For each of 7 crystals of three elements the table gives elastic constant C12, elastic constant C13 and band gap from PBEsol+D3 calculations run in SIESTA 5.4.2.

| crystal | C12 (GPa) | C13 (GPa) | band gap (eV) |
|---|---|---|---|
| LiInO2 (R-3m) | 85.8 | 44.1 | 2.27 |
| Rb4HCl3 (P4/mmm) | 17.0 | 4.4 | 3.24 |
| MgGeN2 (R-3m) | 103.7 | 47.1 | 2.18 |
| MgCdSe2 (R3m) | 45.2 | 39.5 | 1.44 |
| Li4NF (I4_1/a) | 40.6 | 23.9 | 2.21 |
| NaAgF2 (R-3m) | 40.6 | 48.9 | 1.31 |
| ZnSiN2 (R3m) | 135.3 | 98.3 | 0.88 |

On the whole, the elastic constant C13 is lower for crystals whose band gap is larger. The tendency fails for LiInO2 compared with MgCdSe2. Its band gap is larger (2.27 eV against 1.44 eV), but its elastic constant C13 is higher (44.1 GPa against 39.5 GPa). Rb4HCl3 has the largest band gap in the table (3.24 eV), and ZnSiN2 has the smallest band gap (0.88 eV). As a rule, PBEsol+D3 underestimates band gaps compared with measurement.